Longitudinal speed of sound and elastic constant C44 of crystals of space group Pm-3m, calculated values

Using VASP 6.6.1 at the r2SCAN level, I obtained the longitudinal speed of sound and elastic constant C44 of 11 crystals of space group Pm-3m, as listed below.

| crystal | longitudinal speed of sound (km/s) | C44 (GPa) |
|---|---|---|
| MgSn3S4 | 4.9 | 22.9 |
| Sn3PbS4 | 4.2 | 20.1 |
| Nb4CN3 | 8.1 | 118.3 |
| Ti4CN3 | 10.5 | 197.3 |
| YB6 | 8.9 | 41.4 |
| K3TeF | 3.8 | 14.2 |
| NbO | 8.1 | 124.9 |
| Co4N | 6.3 | 39.6 |
| Ti4C3N | 10.5 | 206.3 |
| Zr3TiN4 | 8.5 | 136.5 |
| ScIn3N4 | 6.8 | 137.4 |

Crystals with a higher elastic constant C44 mostly have a higher longitudinal speed of sound as well. I note an exception in ScIn3N4 and YB6: ScIn3N4 has the higher elastic constant C44 (137.4 GPa, against 41.4 GPa for YB6), while its longitudinal speed of sound of 6.8 km/s is lower than the 8.9 km/s of YB6. Of the crystals in the table, 3 contain titanium. Their mean longitudinal speed of sound is 9.8 km/s, against 6.4 km/s for the remaining ones.